The table lists the lattice parameter a, formation energy and minimum direct gap of 7 crystals of space group Fm-3m that contain oxygen, calculated with r2SCAN in VASP.

| crystal | a (Å) | formation energy (eV/atom) | minimum direct gap (eV) |
|---|---|---|---|
| Sr2CaMoO6 | 8.26 | -2.9091 | 2.5 |
| ScTaGe2O6 | 8.02 | -2.1222 | 2.0 |
| LaScAl2O6 | 7.41 | -3.4215 | 2.1 |
| SrTi2PbO6 | 7.85 | -3.0308 | 2.3 |
| La2ScInO6 | 8.19 | -3.1231 | 3.3 |
| Ba2NbInO6 | 8.31 | -2.9522 | 4.1 |
| WMoO6 | 7.60 | -2.1400 | 0.5 |

Crystals with a larger lattice parameter a mostly have a larger minimum direct gap as well. Sr2CaMoO6 goes against this tendency. Its lattice parameter a is larger than that of La2ScInO6 (8.26 Å against 8.19 Å), yet its minimum direct gap is smaller (2.5 eV against 3.3 eV). The minimum direct gap is largest for Ba2NbInO6 and smallest for WMoO6, with values of 4.1 eV and 0.5 eV.